**Calculated maximum atomic spin moments of crystals of space group I4/mmm**

Below are 7 crystals of space group I4/mmm with their maximum atomic spin moments. The values come from calculations with revTPSS, run in VASP. The crystal structures used here were relaxed beforehand with PBEsol. The mean atomic mass is not a calculated result. It follows from the formula.

| crystal | max. spin moment of an atom (μB) | mean atomic mass (u) |
|---|---|---|
| BaMn2Bi2 | 3.857 | 133.03 |
| VBe12 | 0.437 | 12.24 |
| BaMn2As2 | 3.441 | 79.41 |
| BaMn2Sb2 | 3.693 | 98.15 |
| Mn3Ga | 2.796 | 58.63 |
| Pr2CuO4 | 1.703 | 58.48 |
| VPd3 | 0.519 | 92.55 |

The maximum atomic spin moment is largest for BaMn2Bi2 (3.857 μB) and smallest for VBe12 (0.437 μB). Most pairs of crystals follow one pattern. The one with the higher mean atomic mass also has the larger maximum atomic spin moment.

This does not hold for VPd3 and Mn3Ga. VPd3 has the higher mean atomic mass of the two, 92.55 u against 58.63 u. Its maximum atomic spin moment of 0.519 μB is smaller than the 2.796 μB of Mn3Ga. Crystals that contain manganese, 4 of them, have a mean maximum atomic spin moment of 3.447 μB. The remaining ones have a mean of 0.886 μB. The maximum atomic spin moment climbs steadily in the series BaMn2As2 3.441 μB, BaMn2Sb2 3.693 μB, BaMn2Bi2 3.857 μB, in which one element moves down its group.